The values in this table were calculated, not taken from elsewhere: band gap, volume per atom and maximum zone-centre phonon frequency without LO shift for 9 crystals that contain barium, from WC runs in SIESTA. The mean atomic mass was not a result of the calculations but followed from the formula.

```
crystal	structure	mean atomic mass (u)	band gap (eV)	volume per atom (Å³)	max. phonon at Γ, no LO shift (cm⁻¹)
BaPbH6	R-3m	44	0.00	13.07	1369
BaGeF6	R-3m	40	5.35	13.84	582
BaSrPb2O6	Fm-3m	74	0.00	15.95	671
BaLi2Se2	I4/mmm	62	1.61	22.73	417
BaHg2As2	I4/mmm	138	0.00	24.99	158
BaSi2	P4_332	64	0.00	25.04	374
BaTiTe3	P6_3/mmc	114	0.00	30.99	268
BaCa2PbS	P4/mmm	91	0.00	33.76	329
Ba2ZrTe4	I4/mmm	125	0.00	37.71	221
```

The volume per atom ranged from 13.07 Å³ for BaPbH6 up to 37.71 Å³ for Ba2ZrTe4. Crystals with a larger volume per atom mostly had a lower maximum zone-centre phonon frequency without LO shift. One exception was BaCa2PbS: its volume per atom was larger than that of BaHg2As2 (33.76 Å³ against 24.99 Å³), yet its maximum zone-centre phonon frequency without LO shift was higher (329 cm⁻¹ against 158 cm⁻¹).